## Computed bulk modulus, Young's modulus and elastic constant C33 for crystals of space group P-3m1

The table below lists the calculated bulk modulus, Young's modulus and elastic constant C33 of 20 crystals of space group P-3m1. All values were obtained with PET-OMat-S in UPET.

\begin{tabular}{lrrr}
\hline
crystal & bulk modulus (GPa) & Young's modulus (GPa) & C33 (GPa) \\
\hline
Rb4PdPtC4 & 34.2 & 40.38 & 251 \\
VCo2Si6 & 143.9 & 153.67 & 236 \\
VMnP2 & 145.7 & 228.88 & 332 \\
MnCo2RuPb2 & 127.9 & 108.90 & 152 \\
FeCoSi & 195.9 & 203.58 & 357 \\
KIrS2 & 69.0 & 100.25 & 101 \\
ZrV2N3 & 233.3 & 294.90 & 399 \\
MnCdTe2 & 47.4 & 28.80 & 69 \\
Hf4In2BO & 106.5 & 134.90 & 193 \\
BaZrP2O8 & 62.9 & 92.22 & 70 \\
Mg3As2 & 53.0 & 57.52 & 78 \\
Hf2CrN3 & 247.9 & 361.52 & 344 \\
FeCo2Si6 & 143.1 & 178.09 & 253 \\
BaSrPt2AsP & 73.6 & 69.89 & 92 \\
BaSrIn4P4 & 48.4 & 79.94 & 94 \\
Mn3Zn2Co6Sb & 161.4 & 215.88 & 326 \\
SnPb2S3 & 54.0 & 68.46 & 74 \\
TlIr2Si2 & 121.5 & 42.62 & 218 \\
CoCu2Au3Sn6 & 78.8 & 62.87 & 128 \\
Ti2RuC2N & 271.8 & 320.77 & 386 \\
\hline
\end{tabular}

There is a broad tendency for the elastic constant C33 to be higher in crystals whose bulk modulus is higher. An exception is BaSrPt2AsP: its bulk modulus is higher than that of Rb4PdPtC4 (73.6 GPa against 34.2 GPa), yet its elastic constant C33 is lower (92 GPa against 251 GPa). The values of the elastic constant C33 span from 69 GPa, found for MnCdTe2, to 399 GPa, found for ZrV2N3. For the 3 crystals that contain nitrogen, the mean elastic constant C33 comes to 376 GPa, against 178 GPa for all others.